### Elemental crystals and their density and volume per atom

This table covers 8 elemental crystals. It gives their density and volume per atom, calculated with PBE+D3(BJ). The program was the unnamed code.

```
crystal  structure  density (g/cm³)  volume per atom (Å³)
Na             fcc             1.12                  34.1
C           P6_3mc             2.25                   8.9
Al          C222_1             2.83                  15.8
B              fcc             3.13                   5.7
Ti             bcc             4.88                  16.3
I             Cmce             5.31                  39.7
Se          P3_121             5.36                  24.5
Fe             bcc             8.42                  11.0
```

Fe has the highest density in the table, 8.42 g/cm³. Na has the lowest density, 1.12 g/cm³. In this table the volume per atom and the density show no clear relation. We use one relation throughout. Density in g/cm³ is 1.6605 times the mean atomic mass in u, divided by the volume per atom in Å³.